**Comparing effective hole mass, longitudinal speed of sound, shear modulus and formation energy across crystals of three elements**

For 14 crystals of three elements, the effective hole mass, longitudinal speed of sound, shear modulus and formation energy were calculated with PBE. The calculations were done in the unnamed code. The table shows the results.

```json
[
  {"crystal": "KGaF4", "structure": "I-4m2", "hole mass (mₑ)": 4.30, "longitudinal speed of sound (km/s)": 3.1, "shear modulus (GPa)": 7, "formation energy (eV/atom)": -2.67},
  {"crystal": "Al2MoO6", "structure": "P4_2/mnm", "hole mass (mₑ)": 1.82, "longitudinal speed of sound (km/s)": 9.0, "shear modulus (GPa)": 123, "formation energy (eV/atom)": -2.46},
  {"crystal": "ScInO3", "structure": "R-3c", "hole mass (mₑ)": 0.78, "longitudinal speed of sound (km/s)": 6.3, "shear modulus (GPa)": 57, "formation energy (eV/atom)": -2.40},
  {"crystal": "SiGeO4", "structure": "Cmmm", "hole mass (mₑ)": 1.32, "longitudinal speed of sound (km/s)": 9.3, "shear modulus (GPa)": 157, "formation energy (eV/atom)": -2.06},
  {"crystal": "Ga3InO6", "structure": "R3", "hole mass (mₑ)": 1.55, "longitudinal speed of sound (km/s)": 6.6, "shear modulus (GPa)": 74, "formation energy (eV/atom)": -1.71},
  {"crystal": "Sc3Al2N5", "structure": "Immm", "hole mass (mₑ)": 0.42, "longitudinal speed of sound (km/s)": 9.9, "shear modulus (GPa)": 149, "formation energy (eV/atom)": -1.54},
  {"crystal": "Y6AlN7", "structure": "C2/m", "hole mass (mₑ)": 0.40, "longitudinal speed of sound (km/s)": 7.3, "shear modulus (GPa)": 105, "formation energy (eV/atom)": -1.48},
  {"crystal": "K3SI", "structure": "R3", "hole mass (mₑ)": 1.70, "longitudinal speed of sound (km/s)": 2.9, "shear modulus (GPa)": 5, "formation energy (eV/atom)": -1.22},
  {"crystal": "AlCuSe2", "structure": "I-42d", "hole mass (mₑ)": 0.33, "longitudinal speed of sound (km/s)": 4.7, "shear modulus (GPa)": 29, "formation energy (eV/atom)": -0.63},
  {"crystal": "Al6As5P", "structure": "Cm", "hole mass (mₑ)": 0.25, "longitudinal speed of sound (km/s)": 6.0, "shear modulus (GPa)": 41, "formation energy (eV/atom)": -0.51},
  {"crystal": "AlGa4As5", "structure": "I-4m2", "hole mass (mₑ)": 0.08, "longitudinal speed of sound (km/s)": 4.9, "shear modulus (GPa)": 41, "formation energy (eV/atom)": -0.38},
  {"crystal": "Mg3Zn3N4", "structure": "P2/m", "hole mass (mₑ)": 0.36, "longitudinal speed of sound (km/s)": 6.0, "shear modulus (GPa)": 40, "formation energy (eV/atom)": -0.28},
  {"crystal": "Ge4TeSe3", "structure": "R3m", "hole mass (mₑ)": 0.30, "longitudinal speed of sound (km/s)": 3.4, "shear modulus (GPa)": 21, "formation energy (eV/atom)": -0.18},
  {"crystal": "GeSnC6", "structure": "P-42m", "hole mass (mₑ)": 0.42, "longitudinal speed of sound (km/s)": 8.8, "shear modulus (GPa)": 166, "formation energy (eV/atom)": 1.20}
]
```

Among these crystals, the longitudinal speed of sound is highest for Sc3Al2N5, with 9.9 km/s. It is lowest for K3SI, with 2.9 km/s. The columns for longitudinal speed of sound and shear modulus show a trend. The shear modulus mostly increases as the longitudinal speed of sound increases. One exception can be seen when Sc3Al2N5 is compared with GeSnC6. Sc3Al2N5 has the higher longitudinal speed of sound, 9.9 km/s against 8.8 km/s. But its shear modulus is lower, 149 GPa against 166 GPa. A mean longitudinal speed of sound of 7.8 km/s is found for the 4 crystals that contain oxygen. The remaining crystals give a mean of 5.7 km/s.